The table below gives the shear modulus, density, band gap and transverse speed of sound for 12 crystals that contain indium. All numbers come from r2SCAN+rVV10 calculations run in VASP.

| crystal | structure | shear modulus (GPa) | density (g/cm³) | band gap (eV) | transverse speed of sound (km/s) |
|---|---|---|---|---|---|
| InBi | zinc blende | 15.58 | 7.058 | 0.000 | 1.5 |
| ZrIn3 | Cu3Au type | 21.62 | 8.164 | 0.000 | 1.6 |
| InAs | Pa-3 | 31.22 | 6.112 | 0.000 | 2.3 |
| InAlSb2 | P-4m2 | 26.62 | 5.016 | 0.986 | 2.3 |
| GaIn3As4 | Pmm2 | 32.12 | 5.552 | 0.206 | 2.4 |
| In4AsPN2 | P-42m | 34.69 | 5.975 | 0.000 | 2.4 |
| La3InO | Pm-3m | 41.68 | 7.002 | 0.000 | 2.4 |
| In4AsN3 | P-43m | 39.41 | 6.561 | 0.000 | 2.5 |
| In4AsP3 | P-43m | 32.61 | 4.981 | 0.809 | 2.6 |
| Y3InO | Pm-3m | 52.81 | 6.136 | 0.000 | 2.9 |
| InBSbP | R3m | 48.85 | 5.319 | 0.631 | 3.0 |
| Sc2AlInN4 | Cmmm | 151.35 | 5.460 | 1.315 | 5.3 |

Among these crystals, the shear modulus is highest for Sc2AlInN4, with 151.35 GPa. It is lowest for InBi, with 15.58 GPa. In most cases, a higher shear modulus goes with a higher transverse speed of sound. One exception can be seen when La3InO is compared with In4AsP3. La3InO has the higher shear modulus, 41.68 GPa against 32.61 GPa. But its transverse speed of sound is lower, 2.4 km/s against 2.6 km/s. Of the crystals in the table, 3 contain nitrogen. Their mean shear modulus is 75.15 GPa. The mean shear modulus of all others is 33.68 GPa.